Below are 13 films that contain silicon with their minimum direct gap, electron affinity and ionisation energy, as calculated using VASP 6.6.1 with r2SCAN.

| crystal | crystal structure | film | minimum direct gap (eV) | electron affinity (eV) | ionisation energy (eV) |
|---|---|---|---|---|---|
| Rb2SiF6(110) | Fm-3m | 11.9 Å | 7.70 | 0.8 | 8.510 |
| Li2SiO3(110) | Cmc2_1 | 4.6 Å | 4.88 | 2.1 | 6.790 |
| Si2GeSn(11-20) | R3m | 8.3 Å, H-capped | 1.43 | 3.3 | 4.709 |
| SiGe2(100) | C2/m | 11.9 Å, H-capped | 1.22 | 3.3 | 4.494 |
| Si3GeSn2(11-20) | P3m1 | 8.2 Å, H-capped | 1.21 | 3.4 | 4.639 |
| Si3Sn(110) | C2/m | 11.6 Å, H-capped | 2.09 | 3.6 | 4.936 |
| Mg2Si(311) | antifluorite | 22.9 Å | 0.21 | 3.6 | 3.834 |
| SiSn(10-10) | P-3m1 | 14.7 Å, H-capped | 0.85 | 3.7 | 4.538 |
| SiGe3(010) | Imm2 | 19.6 Å, H-capped | 0.57 | 3.7 | 4.299 |
| Si2GeN4(010) | P2_1/m | 7.4 Å | 1.34 | 4.7 | 6.018 |
| Si3Cl(111) | – | 9 Å, H-capped, Cl at the surface | 1.85 | 4.7 | 5.854 |
| Ag2HgSiTe4(100) | I-42m | 9.4 Å | 0.67 | 4.9 | 5.394 |
| SiN2(110) | Pa-3 | 4.7 Å | 0.45 | 5.1 | 5.306 |

At the top of the ionisation energy range sits Rb2SiF6(110) with 8.510 eV. At the bottom is Mg2Si(311) with 3.834 eV. Crystals with a higher ionisation energy mostly have a larger minimum direct gap as well, though not in every case. Compare SiN2(110) with SiGe2(100). The ionisation energy of SiN2(110) is higher (5.306 eV against 4.494 eV), yet its minimum direct gap (0.45 eV) is smaller than that of SiGe2(100) (1.22 eV).